Density of states near the Fermi level and work function in a set of films with (11-20) faces

For 17 films with (11-20) faces, the density of states near the Fermi level and work function were calculated with PBEsol, using VASP, and the results are collected in the following table. Structural relaxation was carried out beforehand, with PBE.

| crystal | crystal structure | film | DOS within 0.2 eV of the Fermi level (states/eV per atom) | work function (eV) |
|---|---|---|---|---|
| FeCuSe2(11-20) | P3m1 | 5.9 Å | 0.499 | 5.36 |
| Rh(11-20) | hcp | 9.5 Å | 1.916 | 4.82 |
| Ni2AsI(11-20) | P-6m2 | 7.5 Å | 0.636 | 4.69 |
| Si2Ge3C3(11-20) | P3m1 | 8.2 Å | 0.274 | 4.64 |
| MoP(11-20) | WC type | 6.5 Å | 0.761 | 4.64 |
| CoRh(11-20) | WC type | 8.0 Å | 1.474 | 4.51 |
| Al4CuRu(11-20) | R-3m | 8.2 Å | 0.484 | 4.47 |
| ScAuGe(11-20) | P6_3mc | 4.4 Å | 0.440 | 4.38 |
| In2SbP(11-20) | R-3m | 8.0 Å | 0.422 | 4.16 |
| VN(11-20) | WC type | 6.9 Å | 0.701 | 4.16 |
| CaAlSi(11-20) | P-6m2 | 8.4 Å | 0.540 | 4.15 |
| LuSi2(11-20) | P6/mmm | 8.2 Å | 0.311 | 4.04 |
| Hf2Nb(11-20) | – | 10 Å, Nb at the surface | 1.762 | 4.00 |
| NbN(11-20) | – | 8 Å, Nb at the surface | 0.534 | 4.00 |
| HfMoC(11-20) | P3m1 | 6.3 Å | 0.709 | 3.43 |
| HfMoN2(11-20) | P-6m2 | 7.3 Å | 0.336 | 3.27 |
| Ca2P(11-20) | R-3m | 10.4 Å | 0.423 | 2.97 |

Rh(11-20) shows the highest density of states near the Fermi level in the table (1.916 states/eV per atom), while the lowest belongs to Si2Ge3C3(11-20) (0.274 states/eV per atom). For this set, the density of states near the Fermi level and the work function appear to be unrelated.